Crystals of space group I-4m2 that contain phosphorus: band gap and transverse speed of sound

Using PBEsol in VASP, I worked out the band gap and transverse speed of sound for 9 crystals of space group I-4m2 that contain phosphorus, and these calculated values make up the table below.

```
crystal     band gap (eV)  transverse speed of sound (km/s)
In5As2P3             0.15                              2.41
Ga2InSb2P            0.00                              2.28
Al3As2P              1.33                              3.55
Sc2AsPO8             4.12                              4.32
Ga2In3P5             0.86                              2.89
Al8Sb4As3P           0.59                              2.95
AlIn2AsP2            0.85                              2.74
Ga3SbP2              0.44                              2.98
AlGa2AsP2            1.34                              3.44
```

Sc2AsPO8 comes out with the largest band gap in the table, 4.12 eV, whilst Ga2InSb2P has the smallest band gap, 0.00 eV. There is a general tendency for the band gap to be larger where the transverse speed of sound is higher. One exception concerns Ga3SbP2 and Ga2In3P5. The transverse speed of sound is higher for Ga3SbP2 (2.98 km/s) than for Ga2In3P5 (2.89 km/s), while the band gap of Ga3SbP2, at 0.44 eV, is smaller than that of Ga2In3P5, at 0.86 eV. The 4 crystals that contain indium have a mean band gap of 0.46 eV, whereas the others have a mean of 1.56 eV.

These results do not show whether all of the crystals can be made in practice, and some of them have only been proposed on paper.